Calculated formation energy and volume per atom for crystals that contain carbon

For 9 crystals that contain carbon, formation energy and volume per atom were calculated with PBE using VASP. The results are listed below. The mean atomic mass needs no calculation. It is fixed by the formula.

| crystal | structure | formation energy (eV/atom) | volume per atom (Å³) | mean atomic mass (u) |
|---|---|---|---|---|
| Si4SnPbC4 | P3m1 | 0.289 | 15.13 | 49 |
| HfSi6Ge3C4 | R3m | 0.092 | 14.83 | 44 |
| TaSi3C4 | P-43m | 0.082 | 11.56 | 39 |
| Mn6ZnHgCN | P4/mmm | -0.075 | 12.25 | 62 |
| La2CrC4 | Ibam | -0.102 | 15.40 | 54 |
| Lu5Co4Ni15C6 | P6/mmm | -0.140 | 11.65 | 69 |
| TmY2Co13C2 | P6/mmm | -0.155 | 12.56 | 63 |
| Zr3Hf4C3N4 | I4mm | -1.466 | 12.25 | 77 |
| Zr5CN4 | I4/m | -1.626 | 12.33 | 52 |

Formation energy generally runs against mean atomic mass: crystals whose mean atomic mass is higher mostly have a lower formation energy. Lu5Co4Ni15C6 and Zr5CN4 run against this tendency. Lu5Co4Ni15C6 has the higher mean atomic mass, 69 u against 52 u, yet its formation energy is higher: -0.140 eV/atom against -1.626 eV/atom.

Si4SnPbC4 and TaSi3C4 also break the tendency. Si4SnPbC4 has the higher mean atomic mass of the two, 49 u against 39 u, but its formation energy of 0.289 eV/atom is higher than the 0.082 eV/atom of TaSi3C4. At the top of the formation energy range is Si4SnPbC4 with 0.289 eV/atom. At the bottom is Zr5CN4 with -1.626 eV/atom. The 3 entries that contain nitrogen have an average formation energy of -1.056 eV/atom, compared with 0.011 eV/atom for all other entries. Not every crystal here is known to be makeable, since calculations of this kind do not show that. Some exist only on paper.